# Films that contain nickel: density of states near the Fermi level and work function

The density of states near the Fermi level and work function shown here for 17 films that contain nickel are calculated values. SIESTA was used, with PBEsol as the method. The calculations were done on structures that had previously been relaxed with PBE.

```
crystal,crystal structure,film,DOS within 0.2 eV of the Fermi level (states/eV per atom),work function (eV)
NiPdSi(10-10),P-62m,5.3 Å,0.40,4.625
TiNi(100),Cmcm,11.2 Å,0.92,2.706
Al5NiPt2Ru2(110),P4mm,8.7 Å,0.48,4.734
TaNiSi2(100),Pmn2_1,6.1 Å,0.56,4.412
Al4Ni3(001),C2/m,4.6 Å,0.58,4.210
BaNi2As2(100),I4/mmm,4.2 Å,0.64,4.314
BaCoNiAs2(100),I-4m2,4.0 Å,0.78,4.217
Ni3Pd2(001),C2/m,16.4 Å,1.67,4.635
NiGe(001),Pnma,8.8 Å,0.51,4.434
NiPtGe2(010),Pmc2_1,6.1 Å,0.63,4.691
Fe2Ni3(100),C2/m,10.8 Å,1.07,4.237
In3Ni2(0001),P-3m1,16.1 Å,0.40,4.119
ZrNi(001),Cmcm,6.1 Å,1.08,3.307
Ga3Ni2(0001),P-3m1,9.9 Å,0.36,4.249
VNiPd(110),Imm2,6.5 Å,1.01,4.747
Ni2SiGe(010),Pmc2_1,17.2 Å,0.45,4.190
NbNi2Ge(100),Pmmn,4.0 Å,1.11,4.371
```

Between work function and density of states near the Fermi level, no clear connection can be made out for these crystals. A nearly equal work function (4.237 eV and 4.190 eV) does not imply a similar density of states near the Fermi level, as is seen for Fe2Ni3(100) and Ni2SiGe(010), with 1.07 states/eV per atom and 0.45 states/eV per atom. The work function of VNiPd(110), 4.747 eV, is the largest value in the table. At the other end, 2.706 eV is obtained for TiNi(100).